Table of maximum atomic spin moment, formation energy and density for crystals that contain silver

Listed here are 11 crystals that contain silver, each with its maximum atomic spin moment, formation energy and density as calculated in VASP 6.6.1 at the PBEsol level.

```json
[
  {"crystal": "KVAgF6 (F-43m)", "max. spin moment of an atom (μB)": 1.0, "formation energy (eV/atom)": -2.447, "density (g/cm³)": 3.465},
  {"crystal": "TiCrAgS4 (Imma)", "max. spin moment of an atom (μB)": 2.8, "formation energy (eV/atom)": -0.854, "density (g/cm³)": 4.334},
  {"crystal": "AlCoAg (half-Heusler)", "max. spin moment of an atom (μB)": 1.2, "formation energy (eV/atom)": 0.511, "density (g/cm³)": 6.516},
  {"crystal": "MnAgO2 (Cmcm)", "max. spin moment of an atom (μB)": 3.6, "formation energy (eV/atom)": -1.132, "density (g/cm³)": 6.627},
  {"crystal": "PrAl2Ag2 (P4/nmm)", "max. spin moment of an atom (μB)": 2.0, "formation energy (eV/atom)": -0.298, "density (g/cm³)": 6.775},
  {"crystal": "LiGd3Ag4 (Im-3m)", "max. spin moment of an atom (μB)": 6.9, "formation energy (eV/atom)": -0.212, "density (g/cm³)": 8.489},
  {"crystal": "Co3Cu2AgSn2 (Pmm2)", "max. spin moment of an atom (μB)": 1.2, "formation energy (eV/atom)": 0.101, "density (g/cm³)": 9.813},
  {"crystal": "CoCu2Ag2 (R3m)", "max. spin moment of an atom (μB)": 1.7, "formation energy (eV/atom)": 0.232, "density (g/cm³)": 9.918},
  {"crystal": "Co4Ag3Pd (R-3m)", "max. spin moment of an atom (μB)": 1.8, "formation energy (eV/atom)": 0.374, "density (g/cm³)": 10.272},
  {"crystal": "Ag4Mo (I4/m)", "max. spin moment of an atom (μB)": 1.9, "formation energy (eV/atom)": 0.494, "density (g/cm³)": 10.602},
  {"crystal": "CoAgW4 (R-3m)", "max. spin moment of an atom (μB)": 0.3, "formation energy (eV/atom)": 0.802, "density (g/cm³)": 15.689}
]
```

- Crystals with a higher formation energy mostly have a higher density as well, although the trend is not strict.
- The tendency does not hold for AlCoAg and Co3Cu2AgSn2. Although the formation energy of AlCoAg is higher (0.511 eV/atom against 0.101 eV/atom), its density is lower than that of Co3Cu2AgSn2 (6.516 g/cm³ against 9.813 g/cm³).
- Splitting the table helps here: the 5 crystals that contain cobalt reach a mean formation energy of 0.404 eV/atom, and the remaining ones −0.741 eV/atom.